For 17 crystals that contain titanium we calculated the basal-plane Drude plasma energy, product of resistivity and mean free path and formation energy with r2SCAN, using the unnamed plane-wave code. The results are collected in the table below.

```
crystal,structure,basal-plane Drude plasma energy (eV),resistivity × mean free path (×10⁻¹⁶ Ω m²),formation energy (eV/atom)
TiIn2,I4/mmm,3.52,23.427,-0.057
TiMoSi,I4_1md,2.81,22.051,0.176
TiMoC,R3m,3.11,14.706,-0.484
MgZr2Ti,P4/mmm,3.71,14.666,-0.004
Ti2Ta2CN,P3m1,2.87,13.944,-1.000
TiAl2Ir,I-4m2,3.25,13.394,-0.727
TiAl2Cu,P3m1,3.83,13.314,-0.055
TiCuRhW,P4mm,4.07,12.750,-0.155
TiAl2,I4/mmm,5.24,12.608,-0.286
ZrTiSi,P4/nmm,4.16,12.299,-0.826
TiGa3,P4/mmm,5.52,10.024,-0.126
TiNb2Al,P4/mmm,4.23,9.486,-0.136
Ti2VCN2,P3m1,5.21,9.410,-1.458
TiTa2C3,I4/mmm,6.86,8.699,-0.898
TiTaRu2,P-6m2,5.88,8.521,-0.140
HfTiNbN3,I4mm,8.60,8.140,-1.658
TiNb2Ru3,P4/mmm,5.43,7.754,-0.441
```

Of the crystals listed, TiIn2 has the largest product of resistivity and mean free path (23.427 ×10⁻¹⁶ Ω m²) and TiNb2Ru3 has the smallest product of resistivity and mean free path (7.754 ×10⁻¹⁶ Ω m²). Sorting by basal-plane Drude plasma energy and by product of resistivity and mean free path gives broadly opposite orders, since crystals with a higher basal-plane Drude plasma energy tend to have a smaller product of resistivity and mean free path. A counterexample: TiIn2 (basal-plane Drude plasma energy 3.52 eV, product of resistivity and mean free path 23.427 ×10⁻¹⁶ Ω m²) and Ti2Ta2CN (basal-plane Drude plasma energy 2.87 eV, product of resistivity and mean free path 13.944 ×10⁻¹⁶ Ω m²). The basal-plane Drude plasma energy of TiIn2 is higher, yet its product of resistivity and mean free path is larger. Splitting the table by whether the crystals contain niobium gives a mean product of resistivity and mean free path of 8.460 ×10⁻¹⁶ Ω m² for those 3 crystals and 13.558 ×10⁻¹⁶ Ω m² for the rest.

The calculations cover structures regardless of whether they can be made. Some of these crystals exist only on paper.